The table lists the maximum zone-centre phonon frequency without LO shift and Young's modulus of 9 crystals of three elements, calculated with PET-OMat-S in UPET.

| crystal | structure | max. phonon at Γ, no LO shift (cm⁻¹) | Young's modulus (GPa) |
|---|---|---|---|
| Zr5HfN6 | P2/m | 495 | 329.8 |
| Y2Sc3N5 | C2/m | 587 | 310.0 |
| Mg4CdO5 | I-4m2 | 626 | 111.2 |
| Ni3Au2Sn2 | C2/m | 227 | 63.9 |
| Al2NiPt | P2_1 | 375 | 201.1 |
| MnCoSb4 | P2/m | 278 | 130.8 |
| CoNiSe4 | P2/m | 227 | 101.9 |
| CoNiSn2 | P4/mmm | 168 | 23.5 |
| Ta2VC3 | P-3m1 | 630 | 466.2 |

Ta2VC3 has the highest Young's modulus in the table (466.2 GPa), and CoNiSn2 has the lowest Young's modulus (23.5 GPa). In most cases, the Young's modulus is higher where the maximum zone-centre phonon frequency without LO shift is higher. Compare Mg4CdO5 and Zr5HfN6: maximum zone-centre phonon frequency without LO shift 626 cm⁻¹ against 495 cm⁻¹, Young's modulus 111.2 GPa against 329.8 GPa. Despite the higher maximum zone-centre phonon frequency without LO shift, Mg4CdO5 has the lower Young's modulus. Similar maximum zone-centre phonon frequency without LO shift, different Young's modulus: Mg4CdO5 with 626 cm⁻¹ and 111.2 GPa, Ta2VC3 with 630 cm⁻¹ and 466.2 GPa.